Below are refractive index at 193 nm, lattice parameter a and density for 13 crystals with the cubic perovskite structure that contain oxygen. All numbers come from our own PBEsol calculations in VASP 6.6.1.

```
crystal,refractive index at 193 nm,a (Å),density (g/cm³)
NdGaO3,2.795,3.826,7.8
CeGaO3,2.791,3.845,7.5
LaGaO3,2.950,3.866,7.4
BaSnO3,2.492,4.125,7.2
LaInO3,2.118,4.124,7.1
LaAlO3,2.499,3.771,6.6
GeSnO3,0.823,4.009,6.2
SrSiO3,2.399,3.658,5.6
YAlO3,2.495,3.677,5.5
GeSiO3,1.894,3.576,5.4
SrTiO3,1.924,3.896,5.2
TiGeO3,1.442,3.840,4.9
CaTiO3,2.143,3.844,4.0
```

The refractive index at 193 nm spans from 0.823 for GeSnO3 to 2.950 for LaGaO3. The density and the refractive index at 193 nm tend to rise together here: a higher density usually comes with a higher refractive index at 193 nm.

GeSnO3 and CaTiO3 do not fit the tendency. With the higher density (6.2 g/cm³ against 4.0 g/cm³), GeSnO3 still has the lower refractive index at 193 nm (0.823 against 2.143). For the 3 entries that contain germanium, the mean refractive index at 193 nm comes to 1.386. The other entries give 2.461. We follow one element down its group while the rest stays fixed: LaAlO3 2.499, LaGaO3 2.950, LaInO3 2.118. The refractive index at 193 nm shows no steady trend.